Calculated distance to the site's neighbours and change in volume per atom for silicon-doped crystals

This table covers 16 silicon-doped crystals. Their distance to the site's neighbours and change in volume per atom come from r2SCAN calculations run in GPAW.

| crystal | crystal structure | defect | mean distance to neighbours (Å) | change in volume (%) |
|---|---|---|---|---|
| Ga3SbAs2 | P3m1 | Si-doped, cell of 36 atoms | 2.3902 | -2.0 |
| GaAlAs2 | R3m | Si-doped, cell of 28 atoms | 2.4012 | 0.0 |
| Al3Ga2As5 | R3m | Si-doped, cell of 30 atoms | 2.4137 | 0.2 |
| Al2BP3 | P3m1 | Si-doped, cell of 24 atoms | 2.2410 | -1.6 |
| Al2GaAs3 | P3m1 | Si-doped, cell of 24 atoms | 2.4267 | 0.0 |
| Ga2GeS | I-42d | Si-doped, cell of 32 atoms | 2.3904 | -0.3 |
| AlGa3SbAs3 | Pmm2 | Si-doped, cell of 32 atoms | 2.4177 | -0.1 |
| GaB2As3 | P3m1 | Si-doped, cell of 24 atoms | 2.3699 | 4.1 |
| Li3P | P6_3/mmc | Si-doped, cell of 24 atoms | 2.6763 | 2.4 |
| AlIn3N4 | Pm | Si-doped, cell of 32 atoms | 1.8108 | -0.1 |
| Zn2PBr | P3m1 | Si-doped, cell of 36 atoms | 2.3277 | 0.8 |
| CdP2 | I4_122 | Si-doped, cell of 24 atoms | 2.2702 | 0.6 |
| Al2Ga3As5 | R3m | Si-doped, cell of 30 atoms | 2.4123 | 0.2 |
| AlInAs2 | P3m1 | Si-doped, cell of 36 atoms | 2.4617 | 0.4 |
| AlF3 | R-3c | Si-doped, cell of 32 atoms | 1.8862 | 1.6 |
| InAs | zinc blende | Si-doped, cell of 32 atoms | 2.4272 | -0.8 |

The change in volume per atom ranges from -2.0 % for Si-doped Ga3SbAs2 to 4.1 % for Si-doped GaB2As3. Sorting by the distance to the site's neighbours leaves the change in volume per atom without a clear pattern.